Worked example: formation energy and density of crystals of space group P6_3/mmc

We start from a table of 7 crystals of space group P6_3/mmc. For each one it gives the formation energy and density, as calculated with PBE in GPAW.

```
crystal  formation energy (eV/atom)  density (g/cm³)
Na2S                          −0.98              2.1
ZrRe2                         −0.36             14.7
KAu2                          −0.31             10.1
Li9Pb4                        −0.31              5.6
CuSe                          −0.13              5.7
NiSi                          −0.02              4.6
AlW3C2                         0.09             13.3
```

Comparing the formation energy and the density column, we find no clear trend between them.

Measured volumes are usually slightly smaller than those from PBE, so densities from PBE tend to be slightly too low.